Worked example: effective electron mass and minimum direct gap of crystals that contain barium

For this exercise we calculated the effective electron mass and minimum direct gap of 7 crystals that contain barium with PBE, using CP2K, and collected the results in the table. The crystal structures had been relaxed with LDA before these calculations. The mean atomic mass in the table is not a result of the calculations. It follows from the formula alone.

```
crystal,structure,electron mass (mₑ),minimum direct gap (eV),mean atomic mass (u)
BaSrZr2O6,P4/mmm,0.46,3.5,50.3
BaSrZr2O6,Fm-3m,0.47,3.4,50.3
BaSrTiSnO6,Pmm2,0.56,3.3,48.8
BaSrHf2O6,P4/mmm,0.45,4.1,67.8
BaSnS2,P2_1/c,0.36,1.8,80.0
BaSrZr2O6,Pmm2,0.55,3.6,50.3
BaSrTi2O6,P4/mmm,0.54,2.1,41.7
```

Compare the mean atomic mass with the effective electron mass: where the first is higher, the second is usually smaller. The tendency does not hold for BaSrTiSnO6 and BaSrTi2O6. The mean atomic mass of BaSrTiSnO6 is higher, 48.8 u against 41.7 u, but its effective electron mass, 0.56 mₑ, is larger than that of BaSrTi2O6, 0.54 mₑ.